Crystals that contain manganese, net spin moments per atom

I calculated the net spin moments per atom of 12 crystals that contain manganese with PBEsol in VASP 6.6.1, and the table below lists the results. The geometries come from an earlier relaxation with LDA. Mean atomic masses follow from the formulas and are given here only for comparison.

\begin{tabular}{lrrr}
\hline
crystal & structure & mean atomic mass (u) & net moment per atom (μB) \\
\hline
MnCdTe2 & P-3m1 & 105.64 & 1.131 \\
MnCoNiPt & Pmmm & 91.91 & 1.049 \\
Mn2P2O7 & C2/m & 25.80 & 0.909 \\
Mn2P2O7 & P2\_1/c & 25.80 & 0.909 \\
V2Mn2O7 & C2/m & 29.43 & 0.909 \\
MnFe2Si & Heusler & 48.68 & 0.750 \\
V2MnCdO7 & C2 & 34.66 & 0.455 \\
MnFe3Ge8 & C222 & 66.96 & 0.350 \\
MnCoNi3Pd3 & P-4m2 & 76.15 & 0.045 \\
MnCoNi3Pt3 & P-4m2 & 109.40 & 0.037 \\
MnFeNiPt & P4mm & 91.14 & 0.000 \\
Mn4Ni3Pd & Im-3m & 62.78 & 0.000 \\
\hline
\end{tabular}

MnCoNiPt and MnFeNiPt have nearly the same mean atomic mass (91.91 u and 91.14 u), but clearly different values of net spin moment per atom: 1.049 μB and 0.000 μB. As far as I can tell, the mean atomic mass and the net spin moment per atom vary independently in this table. The 5 crystals that contain nickel have a mean net spin moment per atom of 0.226 μB, the others one of 0.773 μB. These results say nothing about whether each crystal can actually be made, and some exist only on paper.